For 7 crystals that contain vanadium, the Fermi velocity, density of states near the Fermi level and net spin moment per atom were calculated with LDA using VASP 6.6.1, and the results are collected in the table. The geometries came from an earlier relaxation with PBEsol. The mean atomic mass was derived from the formula of each crystal rather than calculated.

```
crystal  structure  mean Fermi velocity (×10⁵ m/s)  DOS within 0.2 eV of the Fermi level (states/eV per atom)  mean atomic mass (u)  net moment per atom (μB)
ZrVSiC         R3m                             2.7                                                       0.77                 45.57                      0.00
HfVSiC         R3m                             2.5                                                       0.81                 67.38                      0.00
VPd3        I4/mmm                             2.8                                                       0.88                 92.55                      0.00
V2MnFe      P4/mmm                             2.4                                                       1.05                 53.17                      0.11
VFe      CsCl type                             2.5                                                       1.50                 53.39                      0.37
VCo2Sn     Heusler                             1.4                                                       1.56                 71.88                      0.61
ScZrVMn       Pmmm                             2.3                                                       1.76                 60.52                      0.82
```

Crystals with a higher density of states near the Fermi level mostly had a larger net spin moment per atom as well.